For 9 crystals that contain hafnium, the band gap, effective electron mass and effective hole mass given below were calculated with AM05 in VASP. All structures were first relaxed with PBEsol and then used for these calculations. Unlike the other columns, the mean atomic mass comes from the formula, not from the calculations. Not all of these crystals need be realizable, since calculations of this kind do not address synthesis, and some exist only on paper.

<table>
<tr><th>crystal</th><th>structure</th><th>band gap (eV)</th><th>electron mass (mₑ)</th><th>mean atomic mass (u)</th><th>hole mass (mₑ)</th></tr>
<tr><td>RbLaHf2S6</td><td>P4/mmm</td><td>0.350</td><td>0.2</td><td>77</td><td>0.684</td></tr>
<tr><td>HfSi7C8</td><td>P3m1</td><td>0.889</td><td>1.2</td><td>29</td><td>0.825</td></tr>
<tr><td>HfSiC2</td><td>P6_3mc</td><td>1.013</td><td>0.3</td><td>58</td><td>0.391</td></tr>
<tr><td>HfPtGe</td><td>half-Heusler</td><td>1.177</td><td>1.0</td><td>149</td><td>0.324</td></tr>
<tr><td>ZrHfSiN4</td><td>I2_12_12_1</td><td>1.360</td><td>0.5</td><td>51</td><td>0.992</td></tr>
<tr><td>ZrHfSiSnO8</td><td>Pmmm</td><td>1.700</td><td>0.5</td><td>45</td><td>2.288</td></tr>
<tr><td>HfSi2GeO8</td><td>Imm2</td><td>2.718</td><td>0.4</td><td>36</td><td>1.567</td></tr>
<tr><td>HfSiSn2O8</td><td>P3m1</td><td>2.892</td><td>0.7</td><td>48</td><td>3.220</td></tr>
<tr><td>BaSrHf2O6</td><td>Cmmm</td><td>3.531</td><td>0.5</td><td>68</td><td>1.193</td></tr>
</table>

Crystals with a larger effective hole mass tend to have a larger band gap as well. RbLaHf2S6 is an exception: its effective hole mass is larger than that of HfPtGe (0.684 mₑ against 0.324 mₑ), yet its band gap is smaller (0.350 eV against 1.177 eV).